The table below lists the Fermi velocity and lattice parameter c of 6 crystals of space group R3m that contain tellurium, all calculated at the optB88-vdW level with CP2K 2026.2.

```
crystal,mean Fermi velocity (×10⁵ m/s),c (Å)
PtTeS,3.00,16.4379
PdPtTeS,5.62,19.4930
ReTeS,2.50,19.8024
NbTe2,2.40,21.0966
HgSnTeSe,6.50,21.1140
CuSbTe2,3.56,23.3925
```

The lattice parameter c does not appear to follow the Fermi velocity in any consistent way here. No crystal in the table exceeds HgSnTeSe in Fermi velocity (6.50 ×10⁵ m/s), and none falls below NbTe2 (2.40 ×10⁵ m/s).